The values in this table come from PBE+D3(BJ) calculations in VASP 6.6.1 and cover the formation energy and net spin moment per atom of 8 crystals that contain selenium.

| crystal | structure | formation energy (eV/atom) | net moment per atom (μB) |
|---|---|---|---|
| VSn2Se3S3 | P3m1 | -0.502 | 0.11 |
| NbReSe3S | P3m1 | -0.555 | 0.03 |
| VSnSeS3 | P2_1/m | -0.581 | 0.14 |
| VSn2Te3Se3 | P3m1 | -0.251 | 0.14 |
| NbVSn2Se8 | P2/m | -0.490 | 0.14 |
| VSnSeS3 | Cm | -0.581 | 0.12 |
| VPt3Se8 | P2/m | -0.402 | 0.13 |
| VBiSe4 | Cm | -0.305 | 0.04 |

We find no clear link between the net spin moment per atom and the formation energy in this set. For the 4 crystals that contain sulfur, the mean formation energy comes to -0.555 eV/atom. The remaining crystals average -0.362 eV/atom.